Below you'll find 7 crystals of three elements with their maximum zone-centre phonon frequency without LO shift, density, minimum direct gap and mean nearest-neighbour distance. These are calculated values. The method was AM05, run in SIESTA 5.4.2.

```
crystal	structure	max. phonon at Γ, no LO shift (cm⁻¹)	density (g/cm³)	minimum direct gap (eV)	mean nearest-neighbour distance (Å)
Pb3Te2Se	P-3m1	129.4	8.2	0.7	3.16
KMgSb	P4/nmm	269.6	3.2	1.4	3.16
Li2GeN2	I4/mmm	923.6	2.5	2.3	1.87
LuNiSb	half-Heusler	212.8	10.1	1.3	2.67
Na2MoO4	spinel	892.3	3.5	4.3	1.96
KMgP	P4/nmm	348.2	2.1	1.8	2.90
HfPtGe	half-Heusler	178.7	13.0	1.4	2.65
```

Na2MoO4 has the largest minimum direct gap in the table, at 4.3 eV. Pb3Te2Se has the smallest, at 0.7 eV. Crystals with a higher maximum zone-centre phonon frequency without LO shift mostly have a larger minimum direct gap as well. It is a tendency, not a strict rule. Li2GeN2 and Na2MoO4 go against this. Li2GeN2 has the higher maximum zone-centre phonon frequency without LO shift, 923.6 cm⁻¹ against 892.3 cm⁻¹. Yet its minimum direct gap is smaller, 2.3 eV against 4.3 eV.